# Calculated minimum optical phonon frequency and elastic constant C33 of crystals of four elements

Using PET-OMat-S as implemented in UPET, the minimum optical phonon frequency and elastic constant C33 of 15 crystals of four elements were calculated. The results are shown below.

```
crystal      structure  min. optical phonon at Γ (cm⁻¹)  C33 (GPa)
TiNbV2N4          P3m1                              128      505.7
Hf2Nb2AlN5      I4/mmm                               69      472.8
Y3Sc3AlN7          R3m                               72      370.0
MnFeCo9Pt         P3m1                               94      310.4
NiPd2PtSi2       P-4m2                              105      219.5
Mn3CoNiPd         P4mm                              110      213.0
MgHfCu2O4        P-6m2                               30      211.4
AlFeNi3Pd3       P-4m2                              103      204.8
CrFePt2P2        P-62m                              −53      144.5
BaTaAl4Au4        P4mm                               26      100.5
KSrAl7Ge          P4mm                               32      100.1
Zn3Hg5Se7S         R3m                               16       85.2
Cd2Hg2TeS3        P3m1                               19       81.1
Mg8Te2Se3S3       P3m1                               23       68.5
SrAg2BiP          I4mm                               59       56.9
```

- As a rule, though with some exceptions, the crystals with the higher elastic constants C33 also have the higher minimum optical phonon frequencies.
- CrFePt2P2 goes against this trend. Its elastic constant C33 is higher than that of SrAg2BiP, 144.5 GPa against 56.9 GPa. Yet its minimum optical phonon frequency is lower, −53 cm⁻¹ against 59 cm⁻¹.
- Mn3CoNiPd and MgHfCu2O4 differ little in elastic constant C33 (213.0 GPa and 211.4 GPa) but clearly in minimum optical phonon frequency (110 cm⁻¹ and 30 cm⁻¹).
- Among these crystals, TiNbV2N4 has the highest elastic constant C33, at 505.7 GPa, and SrAg2BiP the lowest, at 56.9 GPa.
- Averaged over the 3 crystals that contain nitrogen, the elastic constant C33 is 449.5 GPa, compared with 149.7 GPa for the rest.

Following the usual convention, an imaginary phonon frequency is reported here with a negative sign. A structure with such a frequency is not stable in the form used for the calculation.